### Data set: band gaps of crystals that contain zinc

We calculate the band gaps of 9 crystals that contain zinc with mBEEF, running VASP 6.6.1, and collect the results in this table. The calculations start from structures already relaxed with HSE06. The mean atomic mass column needs only the formula of each crystal, not a calculation.

| crystal | structure | mean atomic mass (u) | band gap (eV) |
|---|---|---|---|
| ZnHg2PbTe4 | R3m | 148.0 | 0.3 |
| ZnHg2PbS4 | R3m | 100.2 | 0.9 |
| ZnTe | P6_422 | 96.5 | 0.8 |
| ZnSnAs2 | I-42d | 83.5 | 0.3 |
| ZnHgS2 | R3m | 82.5 | 1.0 |
| ZnSnAsP | P-4 | 72.5 | 0.7 |
| ZnSe | R3m | 72.2 | 2.0 |
| ZnSnP2 | I-42d | 61.5 | 1.3 |
| ZnS | P6_3mc | 48.7 | 3.0 |

Crystals with a larger band gap mostly have a lower mean atomic mass. ZnHg2PbS4 and ZnSnAs2 run against this tendency: ZnHg2PbS4 has the larger band gap (0.9 eV against 0.3 eV), yet its mean atomic mass is higher (100.2 u against 83.5 u).